Using VASP with revPBE+D3(BJ), we calculated the lattice parameter a and minimum optical phonon frequency of 8 crystals of space group R3m, and the results are collected in the table. Values of mean atomic mass follow from the formula alone.

```
crystal	mean atomic mass (u)	a (Å)	min. optical phonon at Γ (cm⁻¹)
NaAlSeS	40.25	3.9442	37.82
MgSnN2	42.76	3.4013	115.49
AlCuSeS	50.39	3.8235	48.48
AlAgSeS	61.47	3.9852	32.98
Al2TeSe	65.13	3.8832	55.26
ZnCdTeSe	96.09	4.2952	33.57
ZnHgTeS	106.41	4.2356	28.00
In2TeSe	109.05	4.1740	35.96
```

As a rule, though not always, the entries with a higher minimum optical phonon frequency show a smaller lattice parameter a. For Al2TeSe (minimum optical phonon frequency 55.26 cm⁻¹, lattice parameter a 3.8832 Å) and AlCuSeS (minimum optical phonon frequency 48.48 cm⁻¹, lattice parameter a 3.8235 Å), the tendency fails: the higher minimum optical phonon frequency belongs to Al2TeSe, yet its lattice parameter a is larger. Among all entries, MgSnN2 shows the highest minimum optical phonon frequency (115.49 cm⁻¹) and ZnHgTeS the lowest (28.00 cm⁻¹).